Each row of the table is one of 14 crystals that contain hafnium. The columns give the bulk modulus and Young's modulus. All entries were obtained with MACE-MPA-0 in MACE 0.3.16.

| crystal | structure | bulk modulus (GPa) | Young's modulus (GPa) |
|---|---|---|---|
| KLaHfO4 | P4/nmm | 77.6 | 100.5 |
| HfTiV2O8 | Cm | 136.2 | 131.7 |
| ZrHfTi2Si8 | Cm | 144.8 | 249.3 |
| Mg2HfSnO6 | R3 | 148.9 | 193.1 |
| HfNiGe | half-Heusler | 151.4 | 191.5 |
| Hf4CS2N | P-31m | 172.2 | 253.8 |
| HfTaZnRe | F-43m | 172.9 | 118.6 |
| HfSi2PbO8 | I-4m2 | 182.3 | 202.2 |
| HfSiGeSnO8 | I-4m2 | 197.8 | 201.3 |
| HfSi2Ge3Sn2O16 | Pmm2 | 210.3 | 296.7 |
| ZrHfN2 | Fdd2 | 249.7 | 370.6 |
| ZrHfNb2O8 | P2/m | 266.6 | 240.4 |
| Hf4TiC5 | Immm | 269.8 | 474.5 |
| Hf3TiN4 | Pm-3m | 280.1 | 352.8 |

Crystals with a higher bulk modulus mostly have a higher Young's modulus as well. HfTaZnRe does not fit this pattern when set beside ZrHfTi2Si8. Its bulk modulus is higher, 172.9 GPa against 144.8 GPa. Its Young's modulus is lower, 118.6 GPa against 249.3 GPa.

The mean Young's modulus is 325.7 GPa for the 3 crystals that contain nitrogen. For the rest it is 218.2 GPa. Compare ZrHfNb2O8 with Hf4TiC5. Their bulk moduli nearly match, 266.6 GPa against 269.8 GPa. Their Young's moduli, 240.4 GPa and 474.5 GPa, are clearly apart. The highest Young's modulus in the table belongs to Hf4TiC5, with 474.5 GPa. The lowest belongs to KLaHfO4, with 100.5 GPa.